Films with (10-11) faces: ionisation energy, mean nearest-neighbour distance and surface energy

Each row of the table is one of 15 films with (10-11) faces. The columns give the ionisation energy, mean nearest-neighbour distance and surface energy from PBEsol calculations. VASP 6.6.1 was used for all of them.

| crystal | crystal structure | film | ionisation energy (eV) | mean nearest-neighbour distance (Å) | surface energy (J/m²) |
|---|---|---|---|---|---|
| Rb2CO3(10-11) | P6_3/mcm | 6.1 Å | 3.3 | 1.76 | 0.217 |
| GaSiO3(10-11) | P-31m | 10.1 Å | 7.0 | 1.77 | 1.179 |
| TiO2(10-11) | P3_121 | 7.8 Å | 7.9 | 1.81 | 0.276 |
| AlCoO3(10-11) | R-3 | 7.9 Å | 5.8 | 1.81 | 2.651 |
| Al2O3(10-11) | R-3c | 5.9 Å | 8.2 | 1.82 | 1.347 |
| Ti2O3(10-11) | R-3c | 4.2 Å | 3.7 | 1.87 | 1.539 |
| Ga2O3(10-11) | R-3c | 6.2 Å | 7.9 | 1.88 | 0.817 |
| GaInO3(10-11) | R-3 | 8.6 Å | 6.5 | 1.92 | 1.656 |
| Li2ZrN2(10-11) | P-3m1 | 7.5 Å | 3.4 | 1.94 | 2.137 |
| NaNbO3(10-11) | R-3 | 17.7 Å | 6.5 | 1.97 | 0.686 |
| Sc2O3(10-11) | R-3c | 6.6 Å | 7.8 | 2.03 | 1.036 |
| GeSb2Te2Se2(10-11) | R-3m | 10.6 Å | 4.5 | 2.72 | 0.295 |
| CaZn2Sb2(10-11) | P-3m1 | 13.6 Å | 3.9 | 2.73 | 0.370 |
| SrCd2As2(10-11) | P-3m1 | 3.4 Å | 4.0 | 2.74 | 0.528 |
| BaCd2Sb2(10-11) | P-3m1 | 7.3 Å | 3.8 | 2.92 | 0.319 |

Of all crystals in the table, Al2O3(10-11) has the highest ionisation energy, at 8.2 eV. The lowest ionisation energy belongs to Rb2CO3(10-11), at 3.3 eV. In this table, knowing the mean nearest-neighbour distance of a crystal tells us little about its ionisation energy.